Each row of the table below is one of 7 point defects in crystals that contain selenium. The columns give the maximum atomic spin moment and distance to the site's neighbours, which we calculated with LDA in the unnamed code.

```
crystal     crystal structure                             defect  max. spin moment of an atom (μB)  mean distance to neighbours (Å)
Cr2CuSe4               spinel         Co-doped, cell of 28 atoms                               2.5                            2.365
ZnCu2GeSe4                I-4                             25% Mn                               3.5                            2.392
Fe3Ni3Se8                C2/m         Co-doped, cell of 28 atoms                               0.8                            2.401
InSe                        –  Zn-doped, sheet, cell of 48 atoms                               0.1                            2.466
Li3PSeS3                   Cm         Br-doped, cell of 64 atoms                               0.2                            2.522
Ta3CrSe8                    –  As-doped, sheet, cell of 36 atoms                               1.6                            2.577
MnFe5Se6                P-3m1                             20% In                               2.8                            3.250
```

Sorting the crystals by maximum atomic spin moment did not put the distance to the site's neighbours in any clear order. Of all the crystals, ZnCu2GeSe4 with 25% Mn had the largest maximum atomic spin moment (3.5 μB), while Zn-doped InSe had the smallest (0.1 μB).